Using UPET with PET-MAD-S 1.6, the density and volume per atom were calculated for 13 crystals that contain phosphorus. The table shows the results.

| crystal | structure | density (g/cm³) | volume per atom (Å³) |
|---|---|---|---|
| LiZn4Bi2P | P4/mmm | 5.46 | 27.29 |
| Th4AsP3 | Im-3m | 9.92 | 22.94 |
| TiMoP | Pmn2_1 | 6.79 | 14.25 |
| MgGeP2 | Pna2_1 | 2.96 | 22.28 |
| Ga2In2P3F3 | R3 | 4.20 | 20.53 |
| CdPbAsP | P-4 | 6.22 | 28.38 |
| InP | P4/nmm | 5.37 | 22.54 |
| RbK3ZnP2 | R3m | 2.23 | 35.18 |
| CaBe2P2 | P-3m1 | 2.48 | 16.07 |
| Al6SbAs4P | Cm | 3.61 | 23.52 |
| Al2InP3 | I-4m2 | 3.27 | 22.14 |
| Ga6AsP4N | P1 | 4.63 | 18.87 |
| Al2AsP | P-6m2 | 3.88 | 17.10 |

- Comparing the volume per atom with the density does not reveal any clear pattern here.
- To get the density in g/cm³, divide the mean atomic mass in u by the volume per atom in Å³ and multiply by 1.6605.
- Of all the crystals listed, RbK3ZnP2 has the largest volume per atom (35.18 Å³) and TiMoP the smallest (14.25 Å³).